# Calculated minimum direct gaps for crystals that contain aluminium

We now look at 8 crystals that contain aluminium. Their minimum direct gaps, as given below, come from PBEsol calculations carried out in CP2K. We take the crystal structures as relaxed earlier with HSE06. The mean atomic mass follows from the formula and does not depend on the calculations. We should keep in mind that these results do not show whether each crystal can be made. Some are known only from calculations.

| crystal | minimum direct gap (eV) | mean atomic mass (u) |
|---|---|---|
| Ba2ScAl3O8 (P3) | 3.861 | 37.8 |
| Ba2Al3GaO8 (P3) | 3.893 | 39.5 |
| LuYAl2O6 (P4/mmm) | 3.149 | 41.4 |
| Ba2Al3InO8 (P3) | 3.046 | 42.7 |
| LaLuAl2O6 (P4/mmm) | 3.273 | 46.4 |
| LuAl2BiO6 (P4/mmm) | 2.959 | 53.4 |
| ZnAl4As4Se (R3m) | 1.479 | 55.2 |
| SrAlGaSe4 (P4/nbm) | 1.924 | 71.5 |

Among these crystals, Ba2Al3GaO8 has the largest minimum direct gap, at 3.893 eV, and ZnAl4As4Se the smallest minimum direct gap, at 1.479 eV. There is a general tendency for the mean atomic mass to be lower in crystals whose minimum direct gap is larger. An exception appears with Ba2Al3GaO8 and Ba2ScAl3O8. The mean atomic mass of Ba2Al3GaO8 is higher (39.5 u, against 37.8 u for Ba2ScAl3O8), even though Ba2Al3GaO8 has the larger minimum direct gap (3.893 eV, against 3.861 eV). For the 3 crystals that contain barium, the mean minimum direct gap comes to 3.600 eV. The remaining crystals average 2.557 eV.